For 12 crystals of space group I-4m2, the table lists volume per atom, density and formation energy. These are calculated values, obtained with MACE-MPA-0 in MACE. Just to be clear, the mean atomic masses are not computed results but are simply derived from the formulae.

| crystal | mean atomic mass (u) | volume per atom (Å³) | density (g/cm³) | formation energy (eV/atom) |
|---|---|---|---|---|
| GeSb2Te4 | 118.1 | 32.09 | 6.11 | −0.05 |
| AlGa2Sb3 | 88.6 | 29.81 | 4.94 | −0.17 |
| Sc2GeSe4 | 68.3 | 23.95 | 4.74 | −1.20 |
| Al4GaP5 | 33.3 | 20.74 | 2.66 | −0.59 |
| SmFeNiSn2 | 100.5 | 20.57 | 8.11 | −0.29 |
| SmGa3Au | 111.3 | 19.85 | 9.31 | −0.58 |
| Li2LaNdO4 | 45.1 | 15.51 | 4.83 | −2.85 |
| Ga3PN2 | 44.7 | 14.46 | 5.13 | −0.29 |
| Zn2SnO3 | 49.6 | 14.43 | 5.70 | −1.33 |
| SiSn2PbO8 | 50.1 | 12.69 | 6.55 | −1.63 |
| Sc2GaInN4 | 41.3 | 11.46 | 5.98 | −0.86 |
| TiGeO4 | 30.7 | 11.41 | 4.48 | −2.46 |

The density ranges from 2.66 g/cm³ for Al4GaP5 up to 9.31 g/cm³ for SmGa3Au. Broadly, the higher the mean atomic mass, the higher the density, though the rule is not strict. The trend breaks down for Sc2GeSe4 and Sc2GaInN4. Although Sc2GeSe4 has the higher mean atomic mass of the two (68.3 u and 41.3 u), its density is lower than that of Sc2GaInN4 (4.74 g/cm³ and 5.98 g/cm³). The lower density of Sc2GeSe4 despite its heavier atoms comes down to volume. Each atom occupies 23.95 Å³, while in Sc2GaInN4 the figure is 11.46 Å³.